## Computed effective hole mass, formation energy, minimum direct gap and effective electron mass for crystals that contain caesium

For 11 crystals that contain caesium, we calculated the effective hole mass, formation energy, minimum direct gap and effective electron mass with r2SCAN, using VASP. The results are collected in the table below.

```
crystal,structure,hole mass (mₑ),formation energy (eV/atom),minimum direct gap (eV),electron mass (mₑ)
CsPbBrCl2,P4/mmm,0.20,-1.70,2.13,0.23
CsAlBr2Cl2,R3m,1.08,-1.41,2.38,0.40
CsSnIBr2,P4/mmm,0.06,-1.36,0.47,0.09
CsLiMoS4,F-43m,1.24,-0.97,1.98,3.13
CsPbF3,R3c,0.64,-2.73,4.02,0.90
CsSnBr3,Pnma,1.29,-1.47,2.93,0.64
CsBaH3,cubic perovskite,0.77,-0.40,2.55,0.51
CsGeIBr2,Amm2,0.13,-1.26,1.03,0.14
Cs2SnAs2,Ibam,0.99,-0.59,1.54,0.22
CsMgBiH6,P3m1,1.95,0.08,3.43,0.88
Cs3RbLi2In2I12,R3m,0.96,-1.39,1.46,0.48
```

The minimum direct gap is largest for CsPbF3 (4.02 eV) and smallest for CsSnIBr2 (0.47 eV). Crystals with a larger minimum direct gap tend to have a larger effective electron mass as well, though not necessarily without exceptions.

One departure concerns CsSnBr3 and CsLiMoS4. With 2.93 eV, CsSnBr3 has a larger minimum direct gap than CsLiMoS4 with 1.98 eV, but its effective electron mass is smaller: 0.64 mₑ compared with 3.13 mₑ. Averaged over the 3 crystals that contain iodine, the minimum direct gap is 0.99 eV. For the remaining crystals it is 2.62 eV.